For 17 crystals of the Cu3Au type, density and lattice parameter a were computed. The method was WC, and the program was GPAW. The table shows the results. No calculation is needed for the mean atomic mass. The formula gives it.

| crystal | density (g/cm³) | a (Å) | mean atomic mass (u) |
|---|---|---|---|
| MnPt3 | 18.103 | 3.8869 | 160.04 |
| Au3Pd | 17.344 | 4.0568 | 174.33 |
| Au3Sn | 15.667 | 4.2211 | 177.41 |
| Ta3Sn | 14.981 | 4.1856 | 165.39 |
| AuPd3 | 13.946 | 3.9465 | 129.06 |
| Ni3Pt | 13.092 | 3.6108 | 92.79 |
| Cu3Pt | 12.806 | 3.6844 | 96.43 |
| NbRh3 | 11.597 | 3.8599 | 100.41 |
| Ni3Pd | 10.082 | 3.5968 | 70.62 |
| Cu3Pd | 9.993 | 3.6682 | 74.26 |
| CaBi3 | 9.292 | 4.9214 | 166.75 |
| FeNi3 | 8.973 | 3.5012 | 57.98 |
| Fe3Ni | 8.777 | 3.4979 | 56.56 |
| GaFe3 | 8.304 | 3.6202 | 59.31 |
| NbZn3 | 8.211 | 3.8809 | 72.26 |
| ZrZn3 | 7.415 | 4.0073 | 71.84 |
| YSn3 | 7.363 | 4.6473 | 111.26 |

Where the lattice parameter a is larger, the mean atomic mass is mostly higher too. Compare ZrZn3 and Cu3Pt. For ZrZn3, the lattice parameter a is 4.0073 Å, for Cu3Pt it is 3.6844 Å. So the lattice parameter a of ZrZn3 is larger. But the mean atomic mass of ZrZn3, 71.84 u, is lower than that of Cu3Pt, 96.43 u. The lattice parameter a is largest for CaBi3 (4.9214 Å) and smallest for Fe3Ni (3.4979 Å).